We have now calculated the minimum direct gaps for 12 crystals that contain aluminium, using r2SCAN+D3(BJ) in GPAW 26.7.0, and the results are collected in the table. All geometries come from an earlier relaxation with LDA. Unlike the other columns, the mean atomic mass comes straight from the formula rather than from the calculations.

| crystal | structure | minimum direct gap (eV) | mean atomic mass (u) |
|---|---|---|---|
| Al2O3 | R-3c | 7.355 | 20.39 |
| AlN | wurtzite | 5.079 | 20.49 |
| AlAgH2CO5 | Imma | 3.268 | 22.89 |
| Ga3AlN4 | Cm | 3.225 | 36.52 |
| AlGa2N3 | P3m1 | 3.135 | 34.74 |
| AlGa3P4 | Cm | 1.948 | 45.01 |
| Al3As2P | Imm2 | 1.919 | 43.63 |
| Al3AsP2 | Imm2 | 1.903 | 36.30 |
| Al4GaAs5 | Imm2 | 1.828 | 55.23 |
| AlGa2As3 | P3m1 | 1.485 | 65.20 |
| Ga3AlAs4 | Cm | 1.286 | 66.98 |
| AlGa2Sb3 | P3m1 | 0.865 | 88.62 |

At the top end of the minimum direct gap column is Al2O3 (7.355 eV), and at the bottom end is AlGa2Sb3 (0.865 eV). On the whole, the mean atomic mass goes down as the minimum direct gap goes up, although some crystals may not fit the trend.

The trend does not hold for AlGa3P4 compared with Al3AsP2. With 1.948 eV against 1.903 eV, AlGa3P4 has the larger minimum direct gap, but its mean atomic mass of 45.01 u is higher than that of Al3AsP2, which is 36.30 u. The mean minimum direct gap is 1.967 eV among the 7 crystals that contain gallium and 3.905 eV among those that don't.